We calculated the density of states near the Fermi level and distance to the site's neighbours of 16 hafnium-doped crystals with PBEsol, using the unnamed code. The results are listed below.

```
crystal      crystal structure                      defect  DOS within 0.4 eV of the Fermi level (states/eV per atom)  mean distance to neighbours (Å)
Ta2NbN3                  P-62c  Hf-doped, cell of 36 atoms                                                       0.10                            2.196
BaMg2Zn2Si3              P-4m2  Hf-doped, cell of 32 atoms                                                       0.27                            3.270
TiNbCN                     R3m  Hf-doped, cell of 28 atoms                                                       0.33                            2.201
Ti2NbAl9                  C2/m  Hf-doped, cell of 36 atoms                                                       0.34                            2.848
Zr2TiN3                  P-3m1  Hf-doped, cell of 24 atoms                                                       0.34                            2.226
Au                         fcc  Hf-doped, cell of 27 atoms                                                       0.36                            2.873
Zr5Ge3                P6_3/mcm  Hf-doped, cell of 32 atoms                                                       0.54                            3.224
TiAl3               Cu3Au type  Hf-doped, cell of 32 atoms                                                       0.54                            2.833
Zr5Ga3O               P6_3/mcm  Hf-doped, cell of 36 atoms                                                       0.62                            2.310
ThCr2Si2                I4/mmm  Hf-doped, cell of 25 atoms                                                       0.81                            3.135
Ru                         hcp  Hf-doped, cell of 36 atoms                                                       0.82                            2.723
TiTa4Mo5                P4/mmm  Hf-doped, cell of 40 atoms                                                       0.92                            2.781
V3Pt                     Pm-3n  Hf-doped, cell of 32 atoms                                                       1.20                            2.833
Ti3In                 P6_3/mmc  Hf-doped, cell of 24 atoms                                                       1.23                            2.950
Pd                         fcc  Hf-doped, cell of 27 atoms                                                       1.43                            2.741
Pa3Sb4                   I-43d  Hf-doped, cell of 28 atoms                                                       2.03                            3.050
```

In this table the density of states near the Fermi level and the distance to the site's neighbours show no clear relation. For the 3 entries that contain nitrogen, the mean distance to the site's neighbours comes to 2.208 Å. The other entries average 2.890 Å. Hf-doped BaMg2Zn2Si3 has the largest distance to the site's neighbours in the table, 3.270 Å, and Hf-doped Ta2NbN3 has the smallest distance to the site's neighbours, 2.196 Å.